Calculated maximum shift of a host atom and density of states near the Fermi level of nitrogen interstitials

The following values of the maximum shift of a host atom and density of states near the Fermi level refer to 7 nitrogen interstitials and were obtained from PBE calculations performed with VASP.

```
crystal	crystal structure	defect	max. shift of a host atom (Å)	DOS within 0.4 eV of the Fermi level (states/eV per atom)
ScPt3	Cu3Au type	N interstitial, cell of 33 atoms	0.13	0.505
TaNbN2	Imm2	N interstitial, cell of 33 atoms	0.64	0.136
Fe	I4/mmm	N interstitial, cell of 33 atoms	0.13	1.257
MgAu	CsCl type	N interstitial, cell of 33 atoms	0.56	0.293
TaB2	P6/mmm	N interstitial, +0.75% biaxial strain in the (0001) plane, cell of 25 atoms	0.30	0.294
Ni	fcc	N interstitial, cell of 28 atoms	0.07	1.525
Co2NiSi6	P-3m1	N interstitial, cell of 37 atoms	0.33	0.225
```

A tendency can be seen for the density of states near the Fermi level to be lower in those crystals whose maximum shift of a host atom is larger. The tendency does not hold for the N interstitial in MgAu and the N interstitial in Co2NiSi6. With a maximum shift of a host atom of 0.56 Å, the N interstitial in MgAu exceeds the N interstitial in Co2NiSi6 (0.33 Å) in this respect, but its density of states near the Fermi level of 0.293 states/eV per atom is higher than that of the N interstitial in Co2NiSi6, which is 0.225 states/eV per atom. Of all entries, the maximum shift of a host atom is largest for the N interstitial in TaNbN2 and smallest for the N interstitial in Ni, the values being 0.64 Å and 0.07 Å respectively.